Calculated minimum direct gap and volume per atom of crystals of space group P-6m2 that contain arsenic

For 9 crystals of space group P-6m2 that contain arsenic, the minimum direct gap and volume per atom given below were obtained from SCAN calculations performed with GPAW. The values of the mean atomic mass derive from the formula of each crystal, not from the calculations.

```
crystal	minimum direct gap (eV)	mean atomic mass (u)	volume per atom (Å³)
KSr2AsI2	1.3	90.5	38.15
KSr2AsBr2	0.9	74.8	33.99
BaLiAs	0.9	73.1	27.31
K2Be2BiAs	0.5	63.4	25.89
KZnAs	0.7	59.8	26.05
SrLiAs	1.3	56.5	24.11
K2Be2SbAs	1.0	48.8	24.95
CaLiAs	1.5	40.6	21.44
K2Be2AsP	1.4	33.7	21.57
```

For most of the crystals, a higher mean atomic mass goes together with a larger volume per atom. An exception is K2Be2BiAs: its mean atomic mass (63.4 u) is higher than that of KZnAs (59.8 u), yet its volume per atom (25.89 Å³) is smaller than that of KZnAs (26.05 Å³). The volume per atom is largest for KSr2AsI2 (38.15 Å³) and smallest for CaLiAs (21.44 Å³).